## Lattice parameter c, elastic constant C12 and Debye temperature for a set of crystals of the NiAs type

For 6 crystals of the NiAs type, the lattice parameter c, elastic constant C12 and Debye temperature were calculated with SevenNet-0 using SevenNet 0.13.0, and the results are collected in the following table.

| crystal | c (Å) | C12 (GPa) | elastic Debye temperature (K) |
|---|---|---|---|
| NiTe | 5.269 | 115.38 | 151.81 |
| RhTe | 5.698 | 110.65 | 195.20 |
| PdTe | 5.969 | 93.72 | 104.54 |
| ScTe | 7.000 | 47.82 | 233.81 |
| CoCu | 8.498 | 135.32 | 354.17 |
| FePd | 8.541 | 87.78 | 307.19 |

On the whole, a higher Debye temperature goes with a larger lattice parameter c in this table. Against this trend, NiTe has a higher Debye temperature than PdTe (151.81 K and 104.54 K), but a lattice parameter c that is smaller, 5.269 Å as opposed to 5.969 Å. At one end of the range lies CoCu, with a Debye temperature of 354.17 K. At the other lies PdTe, with 104.54 K.